Mean nearest-neighbour distance and formation energy of crystals that contain oxygen

The table lists mean nearest-neighbour distance and formation energy for 13 crystals that contain oxygen, calculated with r2SCAN in VASP.

| crystal | mean nearest-neighbour distance (Å) | formation energy (eV/atom) |
|---|---|---|
| InCu7O4 (C2/m) | 1.890 | -0.51 |
| Ba3GaO (Pm-3m) | 2.938 | -1.31 |
| ZnSn2O3 (C2/m) | 2.107 | -1.37 |
| Sc2ZnGeO6 (P4/mmm) | 1.970 | -2.13 |
| K2NbSbO6 (Amm2) | 2.119 | -2.30 |
| Hf2N2O (I4/mmm) | 2.016 | -2.54 |
| La3YTe4O4 (C2) | 2.514 | -2.60 |
| MgSi2SnO6 (C2/c) | 1.734 | -2.69 |
| RbNbO3 (Amm2) | 2.077 | -2.75 |
| NaHf2BiO6 (Fm-3m) | 2.205 | -2.78 |
| TaAlO4 (I-4m2) | 1.929 | -3.17 |
| Ca2TiSiO6 (Fm-3m) | 1.962 | -3.32 |
| Ba2ScNbO6 (P4/mmm) | 2.173 | -3.41 |

At the top of the formation energy range is InCu7O4 with -0.51 eV/atom. At the bottom is Ba2ScNbO6 with -3.41 eV/atom. In this set, formation energy does not follow mean nearest-neighbour distance in any clear way. Sc2ZnGeO6 (1.970 Å) and Ca2TiSiO6 (1.962 Å) are close in mean nearest-neighbour distance, yet their formation energy is -2.13 eV/atom and -3.32 eV/atom.